**Table of bulk modulus, Young's modulus and lattice parameter a for crystals of space group P-6m2 that contain tellurium**

The table below lists the bulk modulus, Young's modulus and lattice parameter a of 12 crystals of space group P-6m2 that contain tellurium, all calculated with PET-OMat-S+D3(BJ) in UPET 0.3.1.

<table>
<tr><th>crystal</th><th>bulk modulus (GPa)</th><th>Young's modulus (GPa)</th><th>a (Å)</th></tr>
<tr><td>WMoTe2S2</td><td>60</td><td>96</td><td>3.3150</td></tr>
<tr><td>W2TeSe3</td><td>55</td><td>89</td><td>3.3319</td></tr>
<tr><td>WMoTe2Se2</td><td>55</td><td>86</td><td>3.3865</td></tr>
<tr><td>MoTeSe</td><td>55</td><td>86</td><td>3.3822</td></tr>
<tr><td>WMoTe4</td><td>51</td><td>84</td><td>3.5002</td></tr>
<tr><td>W2Te3Se</td><td>50</td><td>83</td><td>3.4405</td></tr>
<tr><td>Mo2TeSe3</td><td>52</td><td>81</td><td>3.3317</td></tr>
<tr><td>Ga2TeS</td><td>27</td><td>48</td><td>3.8541</td></tr>
<tr><td>GaTlTeSe</td><td>27</td><td>39</td><td>4.0859</td></tr>
<tr><td>AlInTe2</td><td>26</td><td>37</td><td>4.1958</td></tr>
<tr><td>InTe</td><td>25</td><td>33</td><td>4.3345</td></tr>
<tr><td>In2TeSe</td><td>26</td><td>31</td><td>4.1900</td></tr>
</table>

The lattice parameter a is largest for InTe, at 4.3345 Å, and smallest for WMoTe2S2, at 3.3150 Å. If you plot the bulk modulus against the lattice parameter a, most points follow a falling trend, so a larger lattice parameter a usually means a lower bulk modulus. Not every pair follows the trend. Compare WMoTe2Se2 and Mo2TeSe3: the lattice parameter a is 3.3865 Å for WMoTe2Se2 and 3.3317 Å for Mo2TeSe3, while the bulk modulus is 55 GPa and 52 GPa, so here the bulk modulus is higher for the crystal whose lattice parameter a is larger. Grouping the crystals gives the following means for the lattice parameter a: 4.2401 Å for the 3 that contain indium, and 3.5142 Å for the remainder.